For 7 crystals of two elements, we calculated the volume per atom, density, formation energy and minimum direct gap using WC as implemented in SIESTA 5.4.2, and the results are collected here.

```
crystal,volume per atom (Å³),density (g/cm³),formation energy (eV/atom),minimum direct gap (eV)
SiO2 (I4_1/amd),8.715,3.816,-2.760,6.49
Al2O3 (C2/m),9.457,3.581,-3.167,4.76
HfO2 (P4_2/nmc),10.904,10.685,-3.781,4.63
PbF2 (fluorite),17.198,7.892,-2.454,4.37
BiF3 (Fm-3m),11.657,9.472,-2.335,4.10
SrO (rock salt),16.896,5.092,-2.980,3.26
WO3 (P4/ncc),13.452,7.155,-2.239,0.99
```

As a general tendency, the volume per atom is smaller in crystals whose minimum direct gap is larger. Compare PbF2 and WO3: the minimum direct gap is larger for PbF2 (4.37 eV against 0.99 eV), while the volume per atom of PbF2 is larger (17.198 Å³ against 13.452 Å³). In this set, the volume per atom spans 8.715 Å³ (SiO2) to 17.198 Å³ (PbF2).